The table lists the band gaps of 7 crystals that contain phosphorus, which I calculated with HSE03 in VASP 6.6.1. The calculations start from structures previously relaxed with r2SCAN. The mean atomic mass requires no calculation beyond the formula itself. I cannot tell from calculations of this kind whether all of these crystals can be made, and some exist only on paper.

| crystal | structure | band gap (eV) | mean atomic mass (u) |
|---|---|---|---|
| Al3Ga2AsP4 | Imm2 | 2.0 | 41.92 |
| AlGaAsP | R3m | 1.9 | 50.65 |
| BP | R-3m | 1.3 | 20.89 |
| Ag3PSe4 | Pmn2_1 | 1.2 | 83.81 |
| Ag6AsPSe8 | Pm | 0.9 | 86.56 |
| TaP | I4_1md | 0.0 | 105.96 |
| Al3Sb2As4P | Imm2 | 0.0 | 65.51 |

In general, where the mean atomic mass is higher, the band gap tends to be smaller. Compared with Al3Sb2As4P, Ag6AsPSe8 has a higher mean atomic mass (86.56 u against 65.51 u) and still a band gap that is larger (0.9 eV against 0.0 eV).